The values in this table are formation energy, density of states near the Fermi level and mean nearest-neighbour distance for 14 crystals of space group R-3m, calculated in VASP 6.6.1 at the r2SCAN level.

```
crystal      formation energy (eV/atom)  DOS within 0.2 eV of the Fermi level (states/eV per atom)  mean nearest-neighbour distance (Å)
TaB2                            -0.6884                                                        0.1                                 1.96
SnP3                            -0.0209                                                        0.2                                 2.33
MoB2                            -0.4446                                                        0.3                                 1.94
NiPtSi4                         -0.3522                                                        0.3                                 2.36
HgPbTe2                         -0.2408                                                        0.3                                 3.13
AgSn                             0.1307                                                        0.3                                 2.96
Zr3Nb2N5                        -1.6511                                                        0.4                                 2.25
Ti4C3O                          -1.5265                                                        0.4                                 2.12
CuPt                            -0.1922                                                        0.4                                 2.65
GeBi2Te2Se2                      0.0274                                                        0.4                                 2.90
Al3Ru                           -0.2606                                                        0.4                                 2.61
Nb2WMo2                         -0.0909                                                        0.5                                 2.75
ZrMoN2                          -1.1081                                                        0.5                                 2.23
NaPb                            -0.1522                                                        0.6                                 3.36
```

Looking at the formation energy, the range runs from -1.6511 eV/atom for Zr3Nb2N5 up to 0.1307 eV/atom for AgSn. Crystals with a larger mean nearest-neighbour distance tend to have a higher formation energy as well, though this is a tendency rather than a strict rule. An example that does not fit is HgPbTe2 against SnP3: 3.13 Å against 2.33 Å in mean nearest-neighbour distance, but -0.2408 eV/atom against -0.0209 eV/atom in formation energy, so the formation energy of HgPbTe2 is lower.